The table below lists the density of states near the Fermi level and substitution energy of 18 iodine-doped crystals. I calculate all values with PBE+D3(BJ) in VASP.

\begin{tabular}{lrrrr}
\hline
crystal & crystal structure & defect & DOS within 0.4 eV of the Fermi level (states/eV per atom) & substitution energy (eV) \\
\hline
Ta2Se3S & P3m1 & I-doped, cell of 24 atoms & 0.5 & -0.05 \\
TaMoS4 & P-6m2 & I-doped, cell of 24 atoms & 0.3 & 0.58 \\
W3MoTe8 & Pm & I-doped, cell of 24 atoms & 0.3 & -0.12 \\
Sc2TeSe & P3m1 & I-doped, cell of 36 atoms & 0.6 & 0.56 \\
MoSnSe4 & P-6m2 & I-doped, cell of 24 atoms & 0.4 & 0.52 \\
WTe2 & Pmn2\_1 & I-doped, cell of 24 atoms & 0.3 & 0.30 \\
Pd2Te2SeS & P3m1 & I-doped, cell of 36 atoms & 0.5 & 0.24 \\
TaSnSe4 & P-3m1 & I-doped, cell of 24 atoms & 0.4 & 0.19 \\
Hf2Te2SeS & Cm & I-doped, cell of 24 atoms & 0.2 & 0.87 \\
NaAlTe2 & Amm2 & I-doped, cell of 36 atoms & 0.4 & -0.23 \\
Ta2W2TeSe7 & P3m1 & I-doped, cell of 36 atoms & 0.4 & 0.97 \\
NbSbS4 & P-6m2 & I-doped, cell of 24 atoms & 0.6 & -0.57 \\
ZrTe2 & CdI2 type & I-doped, −0.75\% biaxial strain in the (0001) plane, cell of 27 atoms & 0.4 & -0.46 \\
Hf4Te5Se3 & P3m1 & I-doped, cell of 36 atoms & 0.3 & -0.46 \\
GaCuSb2Te5 & P3m1 & I-doped, cell of 36 atoms & 0.3 & -0.40 \\
ZrSnSe4 & P2/m & I-doped, cell of 24 atoms & 0.2 & -0.68 \\
TaMoSe2S2 & P3m1 & I-doped, cell of 24 atoms & 0.3 & 0.50 \\
Pt3Te2Se4 & P3m1 & I-doped, cell of 36 atoms & 0.3 & 0.55 \\
\hline
\end{tabular}

In this table, the substitution energy does not follow the density of states near the Fermi level in any clear way. I-doped Ta2W2TeSe7 has the highest substitution energy in the table, 0.97 eV, and I-doped ZrSnSe4 the lowest, -0.68 eV. These are neutral defects, and the energies count atoms as exchanged with the pure elements.